### Calculated electron affinity, ionisation energy and band gap of films with (11-20) faces

The table covers 14 films with (11-20) faces. Their electron affinity, ionisation energy and band gap were obtained from calculations with r2SCAN+D3(BJ) in GPAW 26.7.0. All calculations start from structures previously relaxed with PBE.

| crystal | crystal structure | film | electron affinity (eV) | ionisation energy (eV) | band gap (eV) |
|---|---|---|---|---|---|
| Ga2S3(11-20) | R-3c | 6.2 Å | 4.9 | 6.46 | 1.554 |
| GaInAs2(11-20) | P3m1 | 6.3 Å | 4.3 | 5.47 | 1.121 |
| LiGaSe2(11-20) | R3m | 8.1 Å | 4.3 | 6.04 | 1.708 |
| Al5Ga5Sb4As6(11-20) | – | 10 Å, Sb at the surface | 4.2 | 4.86 | 0.647 |
| AlB2AsP2(11-20) | P3m1 | 3.5 Å | 4.1 | 5.86 | 1.796 |
| AlH3(11-20) | R-3c | 6.7 Å | 4.0 | 6.83 | 2.797 |
| AlGaSbAs(11-20) | P3m1 | 8.5 Å | 3.9 | 5.32 | 1.437 |
| GaInAsP(11-20) | P3m1 | 4.1 Å | 3.6 | 5.79 | 2.156 |
| ZnCdTe2(11-20) | R3m | 9.0 Å | 3.6 | 5.57 | 1.949 |
| GaIn2As3(11-20) | P3m1 | 4.3 Å | 3.6 | 5.43 | 1.812 |
| Cd2AsCl(11-20) | P3m1 | 4.5 Å | 3.6 | 5.71 | 2.101 |
| GaAlN2(11-20) | P3m1 | 6.3 Å | 3.4 | 6.08 | 2.640 |
| Al2CS(11-20) | R3m | 3.5 Å | 2.8 | 5.02 | 2.224 |
| SiC(11-20) | wurtzite | 9.3 Å, H-capped | 2.0 | 5.28 | 3.280 |

The electron affinity ranges from 2.0 eV for SiC(11-20) to 4.9 eV for Ga2S3(11-20). A larger band gap mostly goes with a smaller electron affinity. Compare AlH3(11-20) and ZnCdTe2(11-20): band gap 2.797 eV and 1.949 eV, electron affinity 4.0 eV and 3.6 eV. Despite the larger band gap, AlH3(11-20) has the larger electron affinity. Ga2S3(11-20) and Al5Ga5Sb4As6(11-20) also depart from the trend. The band gap of Ga2S3(11-20) is larger, 1.554 eV compared with 0.647 eV, but its electron affinity of 4.9 eV is larger than the 4.2 eV of Al5Ga5Sb4As6(11-20).